### Table of densities of states near the Fermi level for crystals that contain niobium

For 13 crystals that contain niobium, the table gives the densities of states near the Fermi level as calculated with rev-vdW-DF2. The calculations were run in Quantum ESPRESSO. The calculations start from structures that were relaxed earlier with PBEsol. The mean atomic mass follows from the formula of each crystal, so it is known before any calculation is run.

```
crystal    structure  DOS within 0.2 eV of the Fermi level (states/eV per atom)  mean atomic mass (u)
Ta2NbN3           Cm                                                       0.05                  82.8
TaNbN2         P-6m2                                                       0.19                  75.5
Hf2TiNbN4       Pmmm                                                       0.39                  69.2
Zr2TiNbN4       Pmmm                                                       0.40                  47.4
NbW2       CdI2 type                                                       0.45                 153.5
NbPSe           Immm                                                       0.47                  67.6
Ti2NbAl5        Pmm2                                                       0.48                  40.4
NbWMo2          Imm2                                                       0.48                 117.2
NbV2WSi4        Pmm2                                                       0.57                  61.4
TiNbMo2N4       Pmmm                                                       0.59                  48.6
Nb2VW3          Cmmm                                                       0.67                 131.4
ZrNbV2Si4       Pmm2                                                       0.70                  49.8
TiNbMo2         Imm2                                                       0.82                  83.2
```

Of the crystals in the table, TiNbMo2 has the highest density of states near the Fermi level, at 0.82 states/eV per atom, and Ta2NbN3 has the lowest, at 0.05 states/eV per atom. There is no clear connection here between the mean atomic mass and the density of states near the Fermi level. The crystals Ta2NbN3 and TiNbMo2 have nearly the same mean atomic mass, 82.8 u and 83.2 u, but clearly different values of the density of states near the Fermi level, 0.05 states/eV per atom and 0.82 states/eV per atom. The 5 crystals that contain nitrogen have a mean density of states near the Fermi level of 0.32 states/eV per atom, against 0.58 states/eV per atom for the rest.

These results do not tell whether every crystal listed can actually be made. Some are known only from calculations.